# Calculated transverse speed of sound and longitudinal speed of sound of crystals of space group P2_1/c that contain oxygen

In MACE, with MACE-MPA-0, the transverse speed of sound and longitudinal speed of sound were calculated for 12 crystals of space group P2_1/c that contain oxygen, and the table reports the results.

\begin{tabular}{lrr}
\hline
crystal & transverse speed of sound (km/s) & longitudinal speed of sound (km/s) \\
\hline
ZrGeO4 & 4.15 & 7.60 \\
HfVO4 & 3.68 & 7.00 \\
CaMgO4 & 3.65 & 7.35 \\
TaFeO4 & 3.58 & 6.56 \\
Ca2GeO4 & 3.16 & 5.81 \\
HfNbO4 & 3.13 & 6.40 \\
Li2ZnO2 & 3.13 & 5.85 \\
Ge2O3 & 3.07 & 5.49 \\
CaLa2HfO6 & 3.01 & 5.63 \\
CaCdC2O6 & 2.78 & 5.61 \\
HfTaO4 & 2.57 & 5.62 \\
BaPO3 & 2.00 & 3.84 \\
\hline
\end{tabular}

Where the transverse speed of sound is higher, the longitudinal speed of sound is usually higher too. Compare Ge2O3 and HfTaO4. Although the transverse speed of sound of Ge2O3 is higher (3.07 km/s against 2.57 km/s), its longitudinal speed of sound (5.49 km/s) is lower than the 5.62 km/s of HfTaO4.